Calculations with SevenNet-l3i5+D3(BJ) in SevenNet gave the defect formation energy, maximum shift of a host atom and outward shift of the neighbours shown here for 10 nitrogen vacancies.

| crystal | crystal structure | defect | defect formation energy (eV) | max. shift of a host atom (Å) | mean outward shift of neighbours (Å) |
|---|---|---|---|---|---|
| Si3N4 | P6_3/m | N vacancy (site 2 of 2), cell of 41 atoms | 5.20 | 0.100 | -0.100 |
| Al2GaN3 | Cm | N vacancy (site 2 of 6), cell of 35 atoms | 6.84 | 0.109 | -0.069 |
| GaAlN2 | P4/mmm | N vacancy (next to 2 Al and 4 Ga), +0.8% biaxial strain in the (001) plane, cell of 31 atoms | 3.47 | 0.142 | -0.045 |
| AlIn5N6 | P3m1 | N vacancy (site 1 of 6), cell of 35 atoms | 1.84 | 0.162 | -0.143 |
| SiGe4SnN8 | P1 | N vacancy (site 2 of 8), cell of 27 atoms | 2.12 | 0.169 | -0.126 |
| Ge3N4 | P31c | N vacancy (site 2 of 4), cell of 27 atoms | 1.64 | 0.178 | -0.177 |
| SiGe5N8 | Pm | N vacancy (site 2 of 8), cell of 27 atoms | 1.91 | 0.276 | -0.182 |
| Sc2Al3InN6 | Cm | N vacancy (next to 2 Al, 2 In and 2 Sc), cell of 35 atoms | 2.57 | 0.354 | -0.053 |
| SiGeSnN4 | Cc | N vacancy (site 2 of 4), cell of 27 atoms | 1.70 | 0.452 | -0.119 |
| Al2InN3 | Cm | N vacancy (site 5 of 6), cell of 35 atoms | 4.59 | 0.468 | -0.061 |

The N vacancy in Ge3N4 has the lowest defect formation energy in the table, at 1.64 eV. The highest defect formation energy, 6.84 eV, is found for the N vacancy in Al2GaN3. A higher defect formation energy mostly goes with a larger outward shift of the neighbours in this set. An exception is the N vacancy in Si3N4: its defect formation energy is higher than that of the N vacancy in Sc2Al3InN6 (5.20 eV against 2.57 eV), but its outward shift of the neighbours is smaller (-0.100 Å against -0.053 Å). Likewise, the N vacancy in Al2GaN3 has a higher defect formation energy than the N vacancy in GaAlN2 (6.84 eV and 3.47 eV), but a smaller outward shift of the neighbours (-0.069 Å and -0.045 Å). Averaged over the 4 crystals that contain germanium, the defect formation energy is 1.84 eV. Over the others it is 4.08 eV. The defects considered carry no charge. Atoms added or removed are exchanged with the pure elements.